Calculated effective electron mass, effective hole mass and band gap of crystals of four elements

We calculated the effective electron mass, effective hole mass and band gap of 7 crystals of four elements. The method was r2SCAN, and the program was the unnamed code. The results are in the table. We did not relax the structures here. That had been done earlier with PBEsol. The mean atomic mass in the table followed directly from each formula.

| crystal | structure | electron mass (mₑ) | mean atomic mass (u) | hole mass (mₑ) | band gap (eV) |
|---|---|---|---|---|---|
| Ca4ZrHf3S12 | Pm | 0.5 | 58.6 | 0.65 | 0.840 |
| Ca2ZrHfS6 | Pmc2_1 | 0.5 | 54.2 | 0.66 | 0.822 |
| Ca4Zr3HfS12 | Pm | 0.5 | 49.9 | 0.68 | 0.800 |
| ZrHf2Si3N8 | P1 | 1.0 | 46.0 | 1.62 | 3.100 |
| TiSiSn2O8 | P3m1 | 0.8 | 36.8 | 3.11 | 3.727 |
| HfSiSn2O8 | P3m1 | 0.7 | 47.7 | 3.17 | 3.527 |
| ZrSiSn2O8 | P3m1 | 0.8 | 40.4 | 3.44 | 3.600 |

ZrSiSn2O8 had the largest effective hole mass in the table, 3.44 mₑ. Ca4ZrHf3S12 had the smallest, 0.65 mₑ. A higher mean atomic mass generally went with a smaller effective hole mass. This was a tendency, not a strict rule. The tendency failed for HfSiSn2O8 and ZrHf2Si3N8. HfSiSn2O8 had a higher mean atomic mass (47.7 u against 46.0 u). But its effective hole mass of 3.17 mₑ was larger than the 1.62 mₑ of ZrHf2Si3N8. The mean effective hole mass was 3.24 mₑ for the 3 crystals that contain oxygen. It was 0.90 mₑ for all other crystals. We followed one group downward: TiSiSn2O8 3.11 mₑ, ZrSiSn2O8 3.44 mₑ, HfSiSn2O8 3.17 mₑ. The effective hole mass changed direction along the way.